### Computed values of band gaps for crystals that contain chlorine

The following table contains band gaps for 10 crystals that contain chlorine. The values were calculated with ABINIT 10.8.3 at the PBE level. The geometries used here had been relaxed with LDA. No calculation is required for the mean atomic mass, which is determined by the formula.

```
crystal             band gap (eV)  mean atomic mass (u)
BaCl2 (Pnma)                 4.92                 69.41
Rb3ICl2 (P-6m2)              3.63                 75.70
K3ICl2 (P-6m2)               3.56                 52.52
Ba4I5Cl3 (Pm)                3.48                107.51
Na3ICl2 (P-6m2)              2.64                 44.46
Cs2TeCl6 (Fm-3m)             2.44                 67.35
Rb2TeCl6 (Fm-3m)             2.32                 56.80
Tl2TeCl6 (Fm-3m)             2.25                 83.23
K2TeCl6 (Fm-3m)              2.25                 46.50
CsPbBr2Cl (P4/mmm)           1.36                107.07
```

The largest band gap in the table is found for BaCl2 (4.92 eV), the smallest for CsPbBr2Cl (1.36 eV). The values in the table give no indication of a clear link between the mean atomic mass and the band gap. The band gap is 3.48 eV for Ba4I5Cl3 and 1.36 eV for CsPbBr2Cl, a clear difference, even though the mean atomic mass is almost the same (107.51 u and 107.07 u). For the 4 crystals that contain tellurium, the band gap averages 2.31 eV, whereas the remaining crystals average 3.27 eV. In the series K2TeCl6 2.25 eV, Rb2TeCl6 2.32 eV, Cs2TeCl6 2.44 eV, a single element is replaced by the next one down its group, and the band gap rises at each step.